# Calculated maximum zone-centre phonon frequency without LO shift and minimum optical phonon frequency for crystals that contain indium

For this exercise we calculated the maximum zone-centre phonon frequency without LO shift and minimum optical phonon frequency of 9 crystals that contain indium with SevenNet-0, using SevenNet, and collected the results in the table.

```json
[
  {"crystal": "GaIn2As2P", "structure": "Imm2", "max. phonon at Γ, no LO shift (cm⁻¹)": 299.46, "min. optical phonon at Γ (cm⁻¹)": 55},
  {"crystal": "Sc3InBN5", "structure": "R3m", "max. phonon at Γ, no LO shift (cm⁻¹)": 695.36, "min. optical phonon at Γ (cm⁻¹)": -783},
  {"crystal": "SrLaInO4", "structure": "I4mm", "max. phonon at Γ, no LO shift (cm⁻¹)": 649.00, "min. optical phonon at Γ (cm⁻¹)": -104},
  {"crystal": "YGa2InO6", "structure": "R32", "max. phonon at Γ, no LO shift (cm⁻¹)": 634.40, "min. optical phonon at Γ (cm⁻¹)": -156},
  {"crystal": "InAu2Sb", "structure": "P-6m2", "max. phonon at Γ, no LO shift (cm⁻¹)": 105.56, "min. optical phonon at Γ (cm⁻¹)": 37},
  {"crystal": "ZnAlInO4", "structure": "R3m", "max. phonon at Γ, no LO shift (cm⁻¹)": 642.44, "min. optical phonon at Γ (cm⁻¹)": 88},
  {"crystal": "InCu3O2", "structure": "Cmce", "max. phonon at Γ, no LO shift (cm⁻¹)": 633.87, "min. optical phonon at Γ (cm⁻¹)": -45},
  {"crystal": "La2TiInO6", "structure": "P4/mmm", "max. phonon at Γ, no LO shift (cm⁻¹)": 750.67, "min. optical phonon at Γ (cm⁻¹)": -217},
  {"crystal": "InFeO3", "structure": "R32", "max. phonon at Γ, no LO shift (cm⁻¹)": 580.54, "min. optical phonon at Γ (cm⁻¹)": 122}
]
```

Compare the minimum optical phonon frequency with the maximum zone-centre phonon frequency without LO shift: where the first is higher, the second is usually lower. A counterexample is found in ZnAlInO4 and InAu2Sb: 88 cm⁻¹ against 37 cm⁻¹ in minimum optical phonon frequency, so ZnAlInO4 has the higher minimum optical phonon frequency, but 642.44 cm⁻¹ against 105.56 cm⁻¹ in maximum zone-centre phonon frequency without LO shift, so its maximum zone-centre phonon frequency without LO shift is higher. The minimum optical phonon frequency ranges from −783 cm⁻¹ for Sc3InBN5 to 122 cm⁻¹ for InFeO3.

The phonon frequencies listed here include negative numbers. These should be read as imaginary frequencies, which mean that this form of the structure is not stable.